Here 17 crystals that contain zirconium are set side by side by their density, volume per atom and formation energy. Every value was computed with LDA using Quantum ESPRESSO 7.5.

```
crystal      structure  density (g/cm³)  volume per atom (Å³)  formation energy (eV/atom)
ZrSi              Cmcm             5.86                16.910                       -1.03
ZrTi3N4          Pm-3m             6.14                 9.830                       -2.12
ZrTiN2            R-3m             6.71                10.346                       -2.14
ZrTiN2            P3m1             6.71                10.344                       -2.14
ZrTiN2           P-6m2             6.71                10.338                       -2.06
ZrC          rock salt             6.86                12.502                       -0.94
Zr3CN              R3m             6.90                14.425                       -1.29
Zr3CN              R-3             6.96                14.296                       -1.24
Zr2TiN3          P-3m1             7.00                10.764                       -2.15
ZrTaSi2         P4/mmm             7.89                17.285                       -0.40
ZrMoN2           P-3m1             8.40                10.639                       -1.27
Zr2Ru2AsP          P-6             8.89                15.261                       -1.05
ZrHfSiN3          P3m1             9.36                10.044                       -1.50
Zr5Hf3N8          P3m1            10.04                11.406                       -2.15
ZrHf3Ni4Sn4      P-43m            10.29                17.974                       -0.73
ZrTaC2          P4/mmm            10.67                11.527                       -0.82
ZrHf2C3         I4/mmm            11.01                12.167                       -0.99
```

A near tie in volume per atom (10.764 Å³ for Zr2TiN3, 10.639 Å³ for ZrMoN2) does not carry over to the formation energy, which is -2.15 eV/atom for Zr2TiN3 and -1.27 eV/atom for ZrMoN2. In most cases, the crystals with the larger volume per atom are also the ones with the higher formation energy. Not every crystal follows suit. Although Zr5Hf3N8 exceeds ZrHfSiN3 in volume per atom, with 11.406 Å³ against 10.044 Å³, its formation energy of -2.15 eV/atom is lower than that of ZrHfSiN3, which is -1.50 eV/atom. Another counterexample comes from Zr3CN (R3m) and ZrTaC2. Although Zr3CN (R3m) has a larger volume per atom (14.425 Å³ versus 11.527 Å³), its formation energy is lower than that of ZrTaC2, at -1.29 eV/atom against -0.82 eV/atom. Among the 5 entries that contain titanium, the mean formation energy is -2.12 eV/atom, while for the others it is -1.12 eV/atom.

Calculations of this kind cannot tell whether all of these crystals can actually be made, and some of them exist only on paper.